## The volume per atom, Fermi velocity and density of crystals of three elements

Here the calculated volume per atom, Fermi velocity and density are shown for 6 crystals of three elements. The values come from rev-vdW-DF2 calculations carried out in VASP 6.6.1. No calculation is involved in the mean atomic mass, which is obtained from the formula.

\begin{tabular}{lrrrrr}
\hline
crystal & structure & volume per atom (Å³) & mean atomic mass (u) & mean Fermi velocity (×10⁵ m/s) & density (g/cm³) \\
\hline
ScBN2 & Cmm2 & 13.257 & 21 & 3.224 & 2.62 \\
FeBN2 & P-6m2 & 10.678 & 24 & 3.100 & 3.68 \\
Mn2PBr & P3m1 & 21.448 & 55 & 1.753 & 4.27 \\
Ni2AsCl & P4mm & 16.979 & 57 & 2.425 & 5.57 \\
SiSn2Pb & R3m & 33.310 & 118 & 6.020 & 5.89 \\
FeCoTe2 & P-4m2 & 21.328 & 92 & 2.845 & 7.20 \\
\hline
\end{tabular}

- The volume per atom mostly follows the mean atomic mass, so that a higher mean atomic mass tends to come with a larger volume per atom.
- One exception is FeBN2 compared with ScBN2: its mean atomic mass is higher, 24 u against 21 u, but its volume per atom of 10.678 Å³ is smaller than the 13.257 Å³ of ScBN2.
- The volume per atom ranges from 10.678 Å³ for FeBN2 to 33.310 Å³ for SiSn2Pb.